This table collects 8 crystals that contain carbon. Their mean nearest-neighbour distance, density and formation energy were calculated with UPET 0.3.1 at the PET-OMAD-S level. Unlike the other columns, the mean atomic mass is worked out from the formula alone.

```
crystal   structure  mean nearest-neighbour distance (Å)  density (g/cm³)  formation energy (eV/atom)  mean atomic mass (u)
Hf3CN2        P-3m1                                2.246             13.6                       -1.69                  95.9
Si5CN8        F-43m                                1.723              4.0                       -0.73                  18.9
Ta3NbC4        Pmmm                                2.211             12.9                       -0.68                  85.5
HfNbSiC         R3m                                2.338              8.9                       -0.67                  77.9
Si2C          Fd-3m                                2.031              3.4                        0.55                  22.7
HfSn3C4       P-43m                                2.170              7.6                        0.56                  72.8
Si4Sn5C7       P3m1                                2.030              5.6                        0.83                  49.4
PbC3          P-4m2                                1.862              8.6                        1.63                  60.8
```

Of all entries, Si2C has the lowest density and Hf3CN2 the highest, at 3.4 g/cm³ and 13.6 g/cm³ respectively. Crystals with a higher mean atomic mass tend to have a higher density as well, though not in every case. An example that goes the other way: the mean atomic mass of Si2C (22.7 u) is higher than that of Si5CN8 (18.9 u), and still Si2C has a lower density, 3.4 g/cm³ compared with 4.0 g/cm³. The atoms in Si2C take up 11.0 Å³ each and those in Si5CN8 take up 7.7 Å³. That difference is what makes Si2C less dense, even with its heavier atoms. If you split the table, the 4 crystals that contain silicon come to a mean density of 5.5 g/cm³, compared with 10.7 g/cm³ for the rest.